### Calculated elastic constant C44, mean nearest-neighbour distance, elastic constant C11 and elastic constant C13 of crystals of space group P-3m1

For 12 crystals of space group P-3m1 we list here the elastic constant C44, mean nearest-neighbour distance, elastic constant C11 and elastic constant C13, which were obtained from calculations with GFN1-xTB, carried out in tblite.

| crystal | C44 (GPa) | mean nearest-neighbour distance (Å) | C11 (GPa) | C13 (GPa) |
|---|---|---|---|---|
| W2Se3S | 16 | 2.49 | 188 | 11.59 |
| Ag3IBr2 | 16 | 2.97 | 72 | 49.78 |
| GeSn | 17 | 2.61 | 65 | 37.62 |
| SiSn5 | 17 | 2.71 | 83 | 35.69 |
| Ag3Br2Cl | 18 | 2.86 | 71 | 52.89 |
| LiMo3S6 | 20 | 2.45 | 99 | 32.22 |
| Cu3IBr2 | 23 | 2.77 | 99 | 53.44 |
| LiW3S6 | 29 | 2.44 | 173 | 38.77 |
| SiGe | 30 | 2.45 | 138 | 40.88 |
| Ge3C | 35 | 2.18 | 134 | 57.57 |
| Si2Ge | 37 | 2.44 | 143 | 46.50 |
| Al3AsP2 | 53 | 2.55 | 138 | 67.49 |

Comparing the mean nearest-neighbour distance with the elastic constant C11, one finds that a larger mean nearest-neighbour distance goes with a lower elastic constant C11 in most of the table. Compare W2Se3S and Ge3C. Although the mean nearest-neighbour distance of W2Se3S is larger (2.49 Å against 2.18 Å), its elastic constant C11 (188 GPa) is higher than the 134 GPa of Ge3C.